## Elastic constant C11, formation energy and volume per atom for a set of crystals of two elements

For 11 crystals of two elements, we calculated the elastic constant C11, formation energy and volume per atom with PET-OMat-S, using UPET, and collect the results in the following table. No calculation is needed for the mean atomic mass, which follows from the formula.

| crystal | structure | mean atomic mass (u) | C11 (GPa) | formation energy (eV/atom) | volume per atom (Å³) |
|---|---|---|---|---|---|
| Li3Sb | Fm-3m | 35.6 | 43 | −0.639 | 17.573 |
| Al4Pb | R-3m | 63.0 | 58 | 0.202 | 20.687 |
| HgPd | P4/mmm | 153.5 | 149 | −0.165 | 18.104 |
| Si5Ge | I-4m2 | 35.5 | 169 | 0.010 | 20.886 |
| LaS | rock salt | 85.5 | 183 | −2.171 | 25.393 |
| TaGa3 | I4/mmm | 97.5 | 219 | −0.165 | 16.026 |
| Mn3Co5 | Im-3m | 57.4 | 231 | −0.008 | 11.617 |
| V7Fe6 | R-3m | 53.2 | 303 | −0.124 | 12.157 |
| Pt9Re | P-6m2 | 194.2 | 327 | 0.005 | 15.608 |
| Nb3Ir | Pm-3n | 117.7 | 423 | −0.441 | 17.334 |
| TaN | P6_3/mmc | 97.5 | 595 | −1.084 | 10.928 |

- Looking down the table, one sees that the volume per atom mostly runs opposite to the elastic constant C11: crystals with a higher elastic constant C11 usually have a smaller volume per atom.
- The trend does not hold for LaS and Li3Sb. Although LaS has the higher elastic constant C11 of the two (183 GPa against 43 GPa), its volume per atom is larger than that of Li3Sb (25.393 Å³ against 17.573 Å³).
- The tendency is broken again by Nb3Ir and Mn3Co5. For Nb3Ir we find a higher elastic constant C11 than for Mn3Co5, namely 423 GPa against 231 GPa, and yet a volume per atom of 17.334 Å³, which is larger than the 11.617 Å³ found for Mn3Co5.
- At the two ends of the range in elastic constant C11 are TaN, with 595 GPa, and Li3Sb, with 43 GPa.